For 19 gallium-doped crystals, maximum gap near the Fermi level and substitution energy were calculated with r2SCAN in VASP and are tabulated below.

| crystal | crystal structure | defect | max. gap near the Fermi level (eV) | substitution energy (eV) |
|---|---|---|---|---|
| ScAlO3 | R3c | Ga-doped, cell of 40 atoms | 5.249 | 3.295 |
| Si3GeO8 | C2 | Ga-doped, cell of 48 atoms | 5.201 | 6.282 |
| LaAlO3 | R-3c | Ga-doped, cell of 40 atoms | 4.495 | 3.481 |
| CdSnF6 | R-3 | Ga-doped, cell of 32 atoms | 4.169 | 0.729 |
| Sr2NbAlO6 | Fm-3m | Ga-doped, cell of 40 atoms | 3.536 | 3.383 |
| Ca2SnO4 | Pbam | Ga-doped, cell of 56 atoms | 3.474 | 2.345 |
| Si3Ge3N8 | P3 | Ga-doped, cell of 28 atoms | 3.451 | 1.208 |
| Na7Al3O8 | P-1 | Ga-doped, cell of 36 atoms | 3.449 | 3.060 |
| Ge2SiN4 | I-42d | Ga-doped, cell of 28 atoms | 2.892 | 0.648 |
| Li2GePbS4 | I-42m | Ga-doped, cell of 32 atoms | 2.565 | 0.487 |
| SiGeSn2O8 | Cmmm | Ga-doped, cell of 48 atoms | 2.347 | 0.984 |
| Al8SbAs7 | C2 | Ga-doped, cell of 32 atoms | 1.630 | 0.292 |
| MgZn2O3 | P3m1 | Ga-doped, cell of 24 atoms | 1.611 | 0.264 |
| Mg2Zn4Te3S3 | Cm | Ga-doped, cell of 36 atoms | 1.310 | 1.540 |
| CuSbS2 | Pnma | Ga-doped, cell of 32 atoms | 0.943 | -0.626 |
| ZnCdTeSe | Cm | Ga-doped, cell of 24 atoms | 0.546 | 1.132 |
| Pb5Se4S | R-3m | Ga-doped, cell of 30 atoms | 0.349 | 1.252 |
| Si3Sn | P-4m2 | Ga-doped, cell of 32 atoms | 0.322 | -0.100 |
| Cu2HgSiTe4 | I-42m | Ga-doped, cell of 32 atoms | 0.309 | -0.748 |

Crystals with a higher substitution energy mostly have a larger maximum gap near the Fermi level as well. The trend does not hold for Ga-doped Pb5Se4S and Ga-doped Li2GePbS4: with a higher substitution energy (1.252 eV against 0.487 eV), Ga-doped Pb5Se4S has a smaller maximum gap near the Fermi level (0.349 eV against 2.565 eV). The 8 crystals that contain oxygen have a mean substitution energy of 2.887 eV, against 0.529 eV for the rest. All defects are neutral. Their energies are for atom exchange with the pure elements.